Values of effective hole mass and band gap for 6 crystals that contain oxygen follow. They were calculated with PBE in FLEUR.

| crystal | structure | hole mass (mₑ) | band gap (eV) |
|---|---|---|---|
| Cs2O | R-3m | 3.7 | 0.539 |
| CaPbO2 | Pmma | 0.4 | 1.528 |
| NaLiTa2O4 | P-3m1 | 0.7 | 1.601 |
| PbTiO3 | cubic perovskite | 0.4 | 1.653 |
| LaLuAl2O6 | P4/mmm | 1.6 | 3.220 |
| Al2O3 | R-3 | 1.9 | 5.657 |

The band gap does not follow the effective hole mass in any clear way here. The band gap ranges from 0.539 eV for Cs2O to 5.657 eV for Al2O3.

The band gaps here, from PBE, are likely smaller than measured values.